## Calculated maximum zone-centre phonon frequency without LO shift, density, density of states near the Fermi level and transverse speed of sound for crystals that contain tin

VASP 6.6.1 was used to calculate the maximum zone-centre phonon frequency without LO shift, density, density of states near the Fermi level and transverse speed of sound of 15 crystals that contain tin with PBE, and the results were entered in the table.

```
crystal      structure  max. phonon at Γ, no LO shift (cm⁻¹)  density (g/cm³)  DOS within 0.2 eV of the Fermi level (states/eV per atom)  transverse speed of sound (km/s)
Si6SnC             R3m                                   544            3.258                                                      0.088                             4.168
Rb2Sn2O5        P4/mmm                                   652            5.311                                                      0.111                             2.575
Mg3Sn       Cu3Au type                                   232            3.520                                                      0.407                             2.564
Ge3Sn            P-4m2                                   244            5.195                                                      0.066                             2.552
CuSnPF          P4/mmm                                   365            5.394                                                      0.150                             2.520
MgCuSn    half-Heusler                                   216            5.625                                                      0.351                             2.486
CuRh2Sn        Heusler                                   200           10.722                                                      0.401                             2.454
SiSn             P-3m1                                   368            4.379                                                      0.288                             2.136
SnSb         rock salt                                    74            6.739                                                      0.468                             1.949
LiMgSn    half-Heusler                                   371            3.750                                                      0.446                             1.875
La3Sn       Cu3Au type                                   103            6.924                                                      1.350                             1.854
MgAuSn    half-Heusler                                   195            8.184                                                      0.352                             1.818
Cd3SnTe4        P4/mmm                                   116            6.756                                                      0.286                             1.771
Ag3Sn       Cu3Au type                                   135            9.464                                                      0.312                             1.469
LaPt2Sn         P4/mmm                                   135           12.290                                                      0.486                             1.337
```

The crystals with the higher transverse speed of sound generally had the lower density. Compared with LiMgSn, CuSnPF had a higher transverse speed of sound, 2.520 km/s against 1.875 km/s, but a higher density, 5.394 g/cm³ against 3.750 g/cm³, contrary to the tendency. Although the transverse speed of sound of MgCuSn (2.486 km/s) was close to that of CuRh2Sn (2.454 km/s), the density differed markedly between them, 5.625 g/cm³ against 10.722 g/cm³. With PBE, volumes usually come out slightly above measured values. The densities recorded here were therefore expected to be slightly too low.